How films that contain nickel compare in ionisation energy and electron affinity

For 15 films that contain nickel, the ionisation energy and electron affinity were calculated with PBE in CP2K, and the table gathers the results. These calculations start from structures that had already been relaxed with PBEsol.

| crystal | crystal structure | film | ionisation energy (eV) | electron affinity (eV) |
|---|---|---|---|---|
| K4NiPtH4(110) | P4/mmm | 8.5 Å | 2.309 | 2.148 |
| Cs2NiO2(110) | I4/mmm | 12.3 Å | 3.469 | 2.314 |
| BaTiNi2Sb2(11-20) | R3m | 4.3 Å | 3.423 | 3.058 |
| LuNiSb(110) | half-Heusler | 4.4 Å | 3.352 | 3.187 |
| LuScNi2Sb2(11-20) | R3m | 4.3 Å | 3.558 | 3.233 |
| Hf2NiPtGe2(11-20) | R3m | 4.2 Å | 3.962 | 3.698 |
| Mg3NiC4(010) | Immm | 8.6 Å | 4.072 | 3.735 |
| HfNiSi(110) | half-Heusler | 4.0 Å | 3.942 | 3.739 |
| TiNiSi(110) | half-Heusler | 3.9 Å | 4.091 | 3.980 |
| CoNiCuRu(100) | I-4m2 | 3.6 Å | 4.790 | 4.739 |
| VNiSi(110) | half-Heusler | 7.7 Å | 4.830 | 4.806 |
| CoNiB2(110) | Amm2 | 4.1 Å | 5.311 | 5.266 |
| CsRbNiF6(110) | F-43m | 6.1 Å | 7.426 | 5.524 |
| Rb2NiF6(110) | Fm-3m | 5.9 Å | 7.752 | 5.853 |
| TiNiO3(0001) | R-3 | 9.0 Å | 7.274 | 6.457 |

Where the electron affinity is larger, the ionisation energy is usually higher too. LuNiSb(110) and Cs2NiO2(110) do not fit the pattern. The electron affinity of LuNiSb(110), 3.187 eV, is larger than that of Cs2NiO2(110), 2.314 eV, but its ionisation energy is lower: 3.352 eV versus 3.469 eV. Splitting the table helps: the 3 entries that contain antimony average 3.444 eV in ionisation energy, the remaining ones 4.936 eV.